The table below lists maximum atomic spin moment and density for 14 crystals that contain cobalt. All values were calculated with PBE in the unnamed plane-wave code.

```
crystal      structure  max. spin moment of an atom (μB)  density (g/cm³)
FeCo2Au4          R-3m                              2.92           14.758
GaTlCo4Re2        R-3m                              1.17           13.334
CoAgPdPt          Pmmm                              2.12           12.888
CoCu6Pt         P4/mmm                              1.53           10.659
MnFe3CoNi3       P-4m2                              2.75            8.278
TiCo6Si3Sn3       P3m1                              0.29            7.723
Co4B3             C2/c                              0.33            7.670
Ti2FeCo         P4/mmm                              0.87            6.672
Co2RuO4           Imma                              2.15            6.581
CaCoAgAs2        I-4m2                              1.26            6.191
AlCoAgO3          Imm2                              2.35            5.887
CoCu2O3           Pmmn                              2.25            5.820
Al7Co4Cu3         P3m1                              1.18            5.526
Li2Mn3CoO8        R-3m                              2.25            4.519
```

We find no clear connection between the density and the maximum atomic spin moment in this set. For the 4 crystals that contain oxygen, the maximum atomic spin moment averages 2.25 μB. The other crystals average 1.44 μB.

In this set, the maximum atomic spin moment spans 0.29 μB (TiCo6Si3Sn3) to 2.92 μB (FeCo2Au4). Ti2FeCo and Co2RuO4 have nearly the same density (6.672 g/cm³ and 6.581 g/cm³) but clearly different maximum atomic spin moments (0.87 μB and 2.15 μB).